### Calculated band gap and effective electron mass of crystals that contain sulfur

I used SIESTA with vdW-DF-C09 to calculate the band gap and effective electron mass for 13 crystals that contain sulfur. The table gives the values I obtained. All structures were taken from an earlier relaxation with PBE+D3(BJ).

```
crystal,band gap (eV),electron mass (mₑ)
TiSnS4 (P3m1),0.34,0.74
Zr2SeS3 (P3m1),0.46,0.62
WMoSe3S (P3m1),0.48,0.61
WMoS4 (R3m),0.79,0.59
Mo4Se7S (P3m1),0.60,0.58
Al2Cu2Bi2S3Cl8 (P6_3/m),1.28,0.50
W4Se7S (P3m1),0.74,0.49
GeSn3Se4S4 (P3m1),0.45,0.48
ZrPtS4 (P2/m),0.51,0.43
Sn4Se5S3 (P3m1),0.60,0.30
Sb4Te3S3 (Cm),0.52,0.28
InSb3S6 (R3m),0.42,0.22
In2SeS (P3m1),0.46,0.09
```

As far as this table shows, the band gap does not follow the effective electron mass in any obvious way. The effective electron mass ranges from 0.09 mₑ for In2SeS to 0.74 mₑ for TiSnS4. If I only take the 3 crystals that contain molybdenum, the mean effective electron mass is 0.59 mₑ. The other crystals give a mean of 0.41 mₑ.